The table below holds the density of states near the Fermi level and net spin moment per atom of 8 crystals that contain chromium, obtained from LDA calculations performed in SIESTA. All structures had been relaxed with PBEsol prior to these calculations.

| crystal | structure | DOS within 0.2 eV of the Fermi level (states/eV per atom) | net moment per atom (μB) |
|---|---|---|---|
| ZrHfCrN3 | I4mm | 0.350 | 0.42 |
| SrCaZrCrO6 | Pmmm | 0.342 | 0.20 |
| CrPbO4 | Cmmm | 0.417 | 0.33 |
| Cr3Se4 | C2/m | 0.438 | 1.34 |
| Hf3CrN4 | Pm-3m | 0.327 | 0.37 |
| HfCrRuN3 | I4mm | 0.521 | 0.40 |
| MnCrSi2 | Pmn2_1 | 0.798 | 0.25 |
| Ti3CrMoN5 | I4mm | 0.452 | 0.21 |

The density of states near the Fermi level varies without a discernible dependence on the net spin moment per atom. At the extremes of net spin moment per atom lie Cr3Se4, with 1.34 μB, and SrCaZrCrO6, with 0.20 μB.